The values below are calculated, not measured. They give the ionisation energy and band gap of 6 films with (111) faces, from r2SCAN runs in VASP. The atomic positions and cells had been relaxed with PBEsol before these runs.

```json
[
  {"crystal": "CaF2(111)", "crystal structure": "fluorite", "film": "15.7 Å", "ionisation energy (eV)": 8.514, "band gap (eV)": 7.66},
  {"crystal": "SrF2(111)", "crystal structure": "fluorite", "film": "16.6 Å", "ionisation energy (eV)": 8.150, "band gap (eV)": 7.32},
  {"crystal": "CaCl2(111)", "crystal structure": "fluorite", "film": "7.6 Å", "ionisation energy (eV)": 7.682, "band gap (eV)": 5.91},
  {"crystal": "C(111)", "crystal structure": "diamond", "film": "6.2 Å, H-capped", "ionisation energy (eV)": 3.893, "band gap (eV)": 3.33},
  {"crystal": "Ca2OsH6(111)", "crystal structure": "Fm-3m", "film": "4.1 Å", "ionisation energy (eV)": 3.825, "band gap (eV)": 3.04},
  {"crystal": "Si(111)", "crystal structure": "diamond", "film": "15.7 Å, H-capped", "ionisation energy (eV)": 4.895, "band gap (eV)": 1.10}
]
```

- The band gap ranges from 1.10 eV for Si(111) to 7.66 eV for CaF2(111).
- The ionisation energy and the band gap tend to rise together. A higher ionisation energy usually comes with a larger band gap.
- Among the departures from this tendency is Si(111). Its ionisation energy of 4.895 eV exceeds the 3.893 eV of C(111), whereas its band gap (1.10 eV) is smaller than the 3.33 eV found for C(111).